Using Quantum ESPRESSO with PBE+D3(BJ), we obtained the density, volume per atom and band gap of 11 crystals that contain magnesium, listed in the table below. The mean atomic mass is not a result of the calculations. It follows directly from the formula.

```
crystal    structure  density (g/cm³)  volume per atom (Å³)  mean atomic mass (u)  band gap (eV)
MgZnO2          R-3m            5.255                 9.614                    30            2.6
Mg4SiSnO8      F-43m            4.207                10.489                    27            3.2
Li2Mg2CO         R3m            2.277                11.001                    15            0.0
MgIn2SiO6      P-6m2            5.455                11.506                    38            0.5
Mg4SO3         Pm-3m            3.174                11.594                    22            3.9
K2MgF4        I4/mmm            2.828                14.973                    25            6.6
Mg2BrCl3        C2/m            2.768                23.486                    39            5.2
MgZnSe2       Pmc2_1            4.252                24.178                    62            2.0
MgCdHgS3        P3m1            4.916                24.403                    72            0.8
RbMg2AsSe      I-4m2            3.023                31.640                    58            0.6
MgPbI2Br2       Pmm2            4.539                39.334                   108            2.3
```

At the top of the volume per atom range stands MgPbI2Br2 with 39.334 Å³. At the bottom stands MgZnO2 with 9.614 Å³. Crystals with a larger volume per atom mostly have a higher mean atomic mass as well. Compare Mg4SO3 and MgZnO2: the volume per atom is 11.594 Å³ for Mg4SO3 and 9.614 Å³ for MgZnO2, while the mean atomic mass is 22 u and 30 u. Against the tendency, the mean atomic mass of Mg4SO3 is lower. Averaged over the 5 crystals that contain oxygen, the volume per atom is 10.841 Å³. The remaining crystals average 26.336 Å³.